# Crystals that contain oxygen compared by Poisson's ratio, Young's modulus, longitudinal speed of sound and minimum optical phonon frequency

We ran PBEsol calculations in the unnamed plane-wave code for 8 crystals that contain oxygen, and the table gives their Poisson's ratio, Young's modulus, longitudinal speed of sound and minimum optical phonon frequency.

| crystal | structure | Poisson's ratio | Young's modulus (GPa) | longitudinal speed of sound (km/s) | min. optical phonon at Γ (cm⁻¹) |
|---|---|---|---|---|---|
| Ag2SiO3 | Pmmn | 0.38 | 83.4 | 4.9 | 36.09 |
| Sr6SiGeO2 | P4/mmm | 0.19 | 96.6 | 4.9 | 54.42 |
| AlGaIn2O6 | P-6m2 | 0.31 | 217.6 | 7.0 | 87.24 |
| Ba2TiNbO6 | P4/mmm | 0.25 | 272.5 | 7.1 | 98.22 |
| TiNi4PbO8 | F-43m | 0.40 | 108.0 | 5.8 | 106.41 |
| HfGe2SnO8 | I-4 | 0.34 | 201.7 | 6.4 | 123.21 |
| VWO4 | I-4m2 | 0.25 | 311.3 | 6.8 | 152.02 |
| Mg2TiSiO6 | R3 | 0.27 | 255.9 | 9.1 | 239.52 |

In most pairs, the crystal with the higher minimum optical phonon frequency also has the higher Young's modulus. Compare TiNi4PbO8 with AlGaIn2O6. With 106.41 cm⁻¹, TiNi4PbO8 has a higher minimum optical phonon frequency than AlGaIn2O6 (87.24 cm⁻¹), and still its Young's modulus of 108.0 GPa is lower than that of AlGaIn2O6, which is 217.6 GPa. Likewise, HfGe2SnO8 has a higher minimum optical phonon frequency than Ba2TiNbO6 (123.21 cm⁻¹ and 98.22 cm⁻¹), but the Young's modulus of HfGe2SnO8 is lower, at 201.7 GPa for HfGe2SnO8 against 272.5 GPa for Ba2TiNbO6. For the minimum optical phonon frequency, the two ends of the table are Ag2SiO3 at 36.09 cm⁻¹ and Mg2TiSiO6 at 239.52 cm⁻¹.